This table collects the calculated surface energy and work function of 19 films with (111) faces. All values come from PBE calculations carried out in Quantum ESPRESSO 7.5.

```
crystal     crystal structure    film  surface energy (J/m²)  work function (eV)
Pd(111)                   fcc  18.2 Å                   1.31               5.232
Au(111)                   fcc  16.8 Å                   0.74               5.117
NiCu2(111)           fluorite  12.7 Å                   1.04               5.041
Cu3Pt(111)         Cu3Au type  10.8 Å                   1.39               5.028
FeSi2(111)           fluorite  12.4 Å                   1.32               4.998
Ru(111)                   fcc  13.2 Å                   2.37               4.973
Cu(111)                   fcc  12.6 Å                   1.30               4.836
Pd3Sn(111)         Cu3Au type   9.3 Å                   1.15               4.731
MnNi3(111)         Cu3Au type   4.1 Å                   1.98               4.712
Fe3Pd(111)         Cu3Au type   4.3 Å                   1.82               4.656
InNi3(111)         Cu3Au type   6.5 Å                   1.29               4.620
Ti3Ag(111)         Cu3Au type   4.7 Å                   1.64               4.141
Al3Cu(111)         Cu3Au type   9.1 Å                   0.75               4.056
Mo(111)                   bcc   8.2 Å                   3.09               4.043
Zr3Al(111)         Cu3Au type   7.6 Å                   1.73               4.007
Sn(111)                   fcc   5.6 Å                   0.21               3.968
Ta(111)                   bcc   6.7 Å                   2.79               3.777
LaPb3(111)         Cu3Au type   5.7 Å                   0.51               3.409
LiCd(111)               Fd-3m  11.6 Å                   0.60               3.046
```

The values of surface energy span the interval between Sn(111), with 0.21 J/m², and Mo(111), with 3.09 J/m². Judged from this table, work function and surface energy are not related in any obvious manner. Mo(111) and Sn(111) have nearly the same work function (4.043 eV and 3.968 eV) but clearly different surface energies (3.09 J/m² and 0.21 J/m²).